Point defects in crystals that contain aluminium and their calculated substitution energy, change in volume per atom and distance to the site's neighbours

The table lists the substitution energy, change in volume per atom and distance to the site's neighbours of 10 point defects in crystals that contain aluminium, as calculated with PBEsol in VASP.

| crystal | crystal structure | defect | substitution energy (eV) | change in volume (%) | mean distance to neighbours (Å) |
|---|---|---|---|---|---|
| Al2B3P5 | Cm | Hg-doped, cell of 30 atoms | 1.726 | 4.6 | 2.430 |
| ZnAl2O4 | spinel | Ga-doped, cell of 28 atoms | 1.709 | 1.6 | 1.970 |
| AlP | NiAs type | Sn-doped, cell of 72 atoms | 1.339 | 1.0 | 2.628 |
| Al2Ru | Fddd | Zn-doped, cell of 24 atoms | 1.131 | −0.2 | 2.634 |
| Cr2AlC | P6_3/mmc | In-doped, cell of 32 atoms | 1.054 | 1.6 | 2.768 |
| AlGaCu2O4 | P-3m1 | Zn-doped, cell of 32 atoms | 0.579 | 1.1 | 1.951 |
| ZrAl3 | Cu3Au type | Hf-doped, cell of 32 atoms | 0.391 | −0.2 | 2.871 |
| YAlNi | P-62m | Cu-doped, cell of 27 atoms | 0.391 | 0.6 | 2.822 |
| TaNbAl6 | P4/mmm | Zr-doped, cell of 32 atoms | −0.133 | 1.2 | 2.849 |
| NbAlNi2 | Heusler | Zr-doped, cell of 32 atoms | −0.723 | 0.8 | 2.641 |

The substitution energy ranges from −0.723 eV for Zr-doped NbAlNi2 to 1.726 eV for Hg-doped Al2B3P5. Crystals with a larger distance to the site's neighbours tend to have a lower substitution energy. Against this trend, the substitution energy of Sn-doped AlP (1.339 eV) is higher than that of Zn-doped AlGaCu2O4 (0.579 eV), even though the distance to the site's neighbours of Sn-doped AlP (2.628 Å) is larger than that of Zn-doped AlGaCu2O4 (1.951 Å). A close match in the distance to the site's neighbours is found between Sn-doped AlP and Zr-doped NbAlNi2 (2.628 Å and 2.641 Å). Their substitution energies, 1.339 eV and −0.723 eV, are clearly apart. Defect energies are given for neutral defects, with atoms exchanged with the pure elements.